Calculated longitudinal speed of sound, Poisson's ratio and Young's modulus for crystals that contain niobium

Table of longitudinal speed of sound, Poisson's ratio and Young's modulus for 8 crystals that contain niobium. The calculations were done in SevenNet with SevenNet-0.

```
crystal,longitudinal speed of sound (km/s),Poisson's ratio,Young's modulus (GPa)
TaNb3N4 (C2),7.275,0.301,379.4
Zr2TaNbN4 (Pmm2),6.931,0.344,283.2
K2TaNbO6 (Fm-3m),7.510,0.247,265.8
HfTiNb2O8 (Pm),6.815,0.349,180.6
Nb4AsP3 (C2),6.096,0.334,165.8
NbNi6Mo (P-6m2),5.540,0.377,155.3
TaNb3CN3 (P3m1),5.694,0.444,74.2
TaNbAg2O6 (R3),4.416,0.426,54.7
```

The longitudinal speed of sound of K2TaNbO6 is highest in the table at 7.510 km/s, while that of TaNbAg2O6 is lowest at 4.416 km/s. On the whole, crystals with a higher longitudinal speed of sound also have a higher Young's modulus, though not every pair follows this. Compare K2TaNbO6 with TaNb3N4: longitudinal speed of sound is 7.510 km/s and 7.275 km/s, Young's modulus is 265.8 GPa and 379.4 GPa. So K2TaNbO6 has the higher longitudinal speed of sound but the lower Young's modulus.